Calculated work function and density of states near the Fermi level for films with (11-20) faces that contain nitrogen

Calculations with PBE in CP2K 2026.2 give the work function and density of states near the Fermi level of the 12 films with (11-20) faces that contain nitrogen shown in the table. The geometries used here come from an earlier relaxation with PBEsol.

| crystal | crystal structure | film | work function (eV) | DOS within 0.2 eV of the Fermi level (states/eV per atom) |
|---|---|---|---|---|
| HfNbCN(11-20) | R3m | 6.3 Å | 3.629 | 0.422 |
| Hf4C3N(11-20) | R-3m | 4.9 Å | 3.515 | 0.467 |
| TiNbCN(11-20) | R3m | 9.2 Å | 3.584 | 0.361 |
| ZrHfCN(11-20) | R3m | 4.9 Å | 3.355 | 0.414 |
| ZrTiN2(11-20) | P-6m2 | 7.6 Å | 3.475 | 0.538 |
| HfMoN2(11-20) | P-6m2 | 3.6 Å | 3.084 | 0.614 |
| WMoN2(11-20) | P-6m2 | 7.1 Å | 4.453 | 0.606 |
| Ti4C3N(11-20) | R-3m | 6.0 Å | 3.379 | 0.460 |
| TiWN2(11-20) | P-6m2 | 8.5 Å | 4.260 | 0.534 |
| TiN(11-20) | WC type | 10.1 Å | 3.500 | 0.653 |
| HfVN2(11-20) | P-6m2 | 7.3 Å | 3.786 | 0.636 |
| TaN(11-20) | WC type | 8.8 Å | 4.519 | 0.502 |

Knowing the work function of a crystal in this table says little about its density of states near the Fermi level.